## Computed transverse speed of sound, minimum optical phonon frequency, mean nearest-neighbour distance and shear modulus of crystals of three elements

PET-OMAD-S calculations with UPET 0.3.1 were performed for 10 crystals of three elements, and the resulting transverse speed of sound, minimum optical phonon frequency, mean nearest-neighbour distance and shear modulus are given in the table.

<table>
<tr><th>crystal</th><th>structure</th><th>transverse speed of sound (km/s)</th><th>min. optical phonon at Γ (cm⁻¹)</th><th>mean nearest-neighbour distance (Å)</th><th>shear modulus (GPa)</th></tr>
<tr><td>KBrO3</td><td>R3m</td><td>2.09</td><td>89</td><td>1.9172</td><td>14</td></tr>
<tr><td>Sc4AlN5</td><td>Immm</td><td>6.06</td><td>103</td><td>2.1656</td><td>159</td></tr>
<tr><td>ZrWN</td><td>P4/nmm</td><td>2.14</td><td>55</td><td>2.2163</td><td>52</td></tr>
<tr><td>Si14GeC</td><td>P-42m</td><td>4.59</td><td>96</td><td>2.2223</td><td>56</td></tr>
<tr><td>V2SiC</td><td>P4/mmm</td><td>4.44</td><td>-161</td><td>2.2474</td><td>102</td></tr>
<tr><td>Ta2SiC</td><td>P4/mmm</td><td>2.73</td><td>-110</td><td>2.3910</td><td>90</td></tr>
<tr><td>TaSi5Ge6</td><td>Pmm2</td><td>2.42</td><td>25</td><td>2.4094</td><td>28</td></tr>
<tr><td>RbKH2</td><td>P4/mmm</td><td>2.13</td><td>61</td><td>2.8904</td><td>10</td></tr>
<tr><td>LaAgPb5</td><td>P4/mmm</td><td>0.80</td><td>33</td><td>3.1326</td><td>7</td></tr>
<tr><td>RbLuTe2</td><td>R-3m</td><td>1.58</td><td>64</td><td>3.1746</td><td>15</td></tr>
</table>

A higher shear modulus is generally accompanied by a higher transverse speed of sound, although the trend is not strict. This tendency is not followed by RbLuTe2 and RbKH2. Although the shear modulus of RbLuTe2 is higher (15 GPa against 10 GPa), its transverse speed of sound of 1.58 km/s is lower than the 2.13 km/s of RbKH2.

The occurrence of negative values among the tabulated phonon frequencies corresponds to imaginary modes, from which it is concluded that the structure is not stable in this form.